Calculated band gap, ionisation energy and electron affinity of sheets that contain selenium

Calculated values of band gap, ionisation energy and electron affinity are reported here for 8 sheets that contain selenium. All calculations used r2SCAN+D4 as implemented in VASP 6.6.1. All structures were first relaxed with r2SCAN+D3(BJ) and then used as input.

| crystal | form | band gap (eV) | ionisation energy (eV) | electron affinity (eV) |
|---|---|---|---|---|
| Sb4Te3Se3 | 2 layers | 0.536 | 5.06 | 4.520 |
| Sb2Se3 | 3 layers | 0.377 | 5.26 | 4.880 |
| BiSbTe2Se | single layer | 0.952 | 5.30 | 4.345 |
| GaSe | 2 layers | 2.054 | 5.70 | 3.642 |
| BiSbTeSe2 | single layer | 1.144 | 5.79 | 4.650 |
| Bi2TeSe2 | 2 layers | 1.097 | 5.83 | 4.731 |
| In4Se3S | 2 layers | 1.610 | 5.99 | 4.382 |
| TeSeO6 | single layer | 3.222 | 9.60 | 6.376 |

The band gap ranges from 0.377 eV for Sb2Se3 to 3.222 eV for TeSeO6. A higher ionisation energy mostly goes with a larger band gap in this table. Bi2TeSe2 and GaSe do not follow this tendency. Bi2TeSe2 has the higher ionisation energy (5.83 eV against 5.70 eV), but its band gap is smaller (1.097 eV against 2.054 eV). Of the crystals listed, 4 contain antimony. Their mean band gap is 0.752 eV, against 1.996 eV for the others.